Calculations with PET-OMAD-S in UPET gave the Poisson's ratio, longitudinal speed of sound, maximum zone-centre phonon frequency without LO shift and transverse speed of sound of 14 crystals of space group C2/m. The table below shows the results.

| crystal | Poisson's ratio | longitudinal speed of sound (km/s) | max. phonon at Γ, no LO shift (cm⁻¹) | transverse speed of sound (km/s) |
|---|---|---|---|---|
| Y2Si2O7 | 0.315 | 7.4 | 1052.5 | 3.84 |
| TaV2MoC4 | 0.270 | 7.4 | 721.9 | 4.17 |
| ZrHf4C5 | 0.220 | 6.1 | 643.4 | 3.64 |
| YSc6InN8 | 0.211 | 8.5 | 635.5 | 5.16 |
| HfTiN2 | 0.261 | 6.8 | 632.0 | 3.85 |
| Zr3CN2 | 0.242 | 7.7 | 588.5 | 4.48 |
| YScIn2N4 | 0.278 | 6.5 | 574.7 | 3.62 |
| VWSi4 | 0.188 | 7.3 | 424.4 | 4.55 |
| BaSrAl8 | 0.321 | 4.9 | 346.6 | 2.51 |
| NbAs2 | 0.249 | 5.4 | 276.1 | 3.13 |
| Mg5Te3Se2 | 0.239 | 4.6 | 223.2 | 2.71 |
| Pb10SeS9 | 0.296 | 3.3 | 216.7 | 1.79 |
| Ge8TeSe7 | 0.277 | 4.2 | 177.8 | 2.32 |
| InCuTe2 | 0.324 | 3.6 | 137.8 | 1.82 |

The maximum zone-centre phonon frequency without LO shift ranges from 137.8 cm⁻¹ for InCuTe2 to 1052.5 cm⁻¹ for Y2Si2O7. Most crystals with a higher maximum zone-centre phonon frequency without LO shift also show a higher longitudinal speed of sound. The tendency does not hold for ZrHf4C5 and Zr3CN2. The maximum zone-centre phonon frequency without LO shift of ZrHf4C5 is higher: 643.4 cm⁻¹ against 588.5 cm⁻¹. But its longitudinal speed of sound is lower: 6.1 km/s against 7.7 km/s.